Calculated effective electron mass and minimum direct gap for single layers

The table lists the effective electron mass and minimum direct gap of 9 single layers. All values were calculated with LDA in FLEUR. Before these calculations, the structures had been relaxed with PBE.

| crystal | electron mass (mₑ) | minimum direct gap (eV) |
|---|---|---|
| AuBr | 1.78 | 1.99 |
| SnSeS | 0.34 | 1.23 |
| BaSnO2 | 0.85 | 1.27 |
| SnBiSbTe4 | 0.10 | 0.81 |
| HfSeS | 0.37 | 1.49 |
| AuCl | 2.75 | 2.16 |
| GeSnO2 | 0.42 | 2.24 |
| WTeSe | 0.37 | 1.34 |
| SrSnO2 | 1.12 | 1.45 |

In most cases, a larger effective electron mass goes with a larger minimum direct gap. Exceptions may occur. BaSnO2 is an exception. Its effective electron mass is larger than that of HfSeS (0.85 mₑ against 0.37 mₑ). Yet its minimum direct gap, 1.27 eV, is smaller than that of HfSeS, 1.49 eV. AuBr and GeSnO2 also go against the tendency. AuBr has the larger effective electron mass (1.78 mₑ against 0.42 mₑ). Yet its minimum direct gap is smaller than that of GeSnO2: 1.99 eV against 2.24 eV. At the top of the range in effective electron mass stands AuCl, with 2.75 mₑ. At the bottom stands SnBiSbTe4, with 0.10 mₑ.